Calculated maximum zone-centre phonon frequency without LO shift, density and mean nearest-neighbour distance of crystals of space group P6_3/mmc that contain platinum

For 7 crystals of space group P6_3/mmc that contain platinum, the maximum zone-centre phonon frequency without LO shift, density and mean nearest-neighbour distance were calculated with PET-OMAD-S, using UPET 0.3.1. The results are given in the table below. Unlike the other columns, the mean atomic mass comes from the formula alone, not from the calculations.

| crystal | max. phonon at Γ, no LO shift (cm⁻¹) | density (g/cm³) | mean atomic mass (u) | mean nearest-neighbour distance (Å) |
|---|---|---|---|---|
| LiMg2Pt | 433.59 | 5.97 | 62.7 | 2.6496 |
| Pt | 187.05 | 21.53 | 195.1 | 2.7384 |
| Mg2HgPt | 330.50 | 9.62 | 111.1 | 2.6933 |
| Mg2CdPt | 323.36 | 7.72 | 89.0 | 2.6909 |
| Pt2Sb3 | 158.47 | 11.24 | 151.1 | 2.7712 |
| Ag3Pt | 190.97 | 13.35 | 129.7 | 2.8167 |
| Mg3Pt2 | 275.64 | 7.83 | 92.6 | 2.6495 |

Of the crystals in the table, LiMg2Pt has the highest maximum zone-centre phonon frequency without LO shift, at 433.59 cm⁻¹, and Pt2Sb3 has the lowest, at 158.47 cm⁻¹. In most cases, a higher maximum zone-centre phonon frequency without LO shift goes together with a lower mean atomic mass. Compare Pt and Pt2Sb3: the maximum zone-centre phonon frequency without LO shift is higher for Pt (187.05 cm⁻¹ as opposed to 158.47 cm⁻¹), yet the mean atomic mass of Pt is higher, at 195.1 u against 151.1 u. Of the crystals in the table, 4 contain magnesium. Their mean maximum zone-centre phonon frequency without LO shift is 340.77 cm⁻¹, while the remaining crystals average 178.83 cm⁻¹.